Computed maximum atomic spin moment and formation energy of crystals of four elements

We look at 14 crystals of four elements in this table. The maximum atomic spin moment and formation energy were calculated with PBE+U, using VASP.

| crystal | structure | max. spin moment of an atom (μB) | formation energy (eV/atom) |
|---|---|---|---|
| BaEu2Ir4Si16 | I4/mmm | 6.7 | -0.423 |
| Na2FeAgO3 | P2_1/c | 4.2 | -1.406 |
| Cs2VTl3O4 | Ibam | 0.0 | -1.435 |
| ZnFe4CuO8 | R3m | 4.3 | -1.578 |
| Cs2Mn2ZnO4 | C2/c | 4.5 | -1.733 |
| CoNi2OF4 | Cmc2_1 | 2.8 | -1.992 |
| Na2Li2CrO4 | Cmcm | 2.0 | -2.024 |
| MnCo2B2O6 | Pnnm | 4.6 | -2.123 |
| LiNiOF | P4/nmm | 1.8 | -2.182 |
| Ca5Co3Ge4O16 | P-1 | 2.7 | -2.515 |
| Ca7FePt2O12 | R32 | 3.7 | -2.566 |
| Ba3V3C2O12 | P-62m | 1.7 | -2.597 |
| Eu2MgB2O6 | R-3m | 6.7 | -3.147 |
| Eu2MgSi2O7 | P-42_1m | 6.7 | -3.373 |

BaEu2Ir4Si16 has the highest formation energy in the table, at -0.423 eV/atom. Eu2MgSi2O7 has the lowest formation energy, at -3.373 eV/atom. The maximum atomic spin moment and the formation energy do not follow each other in any clear way in this set.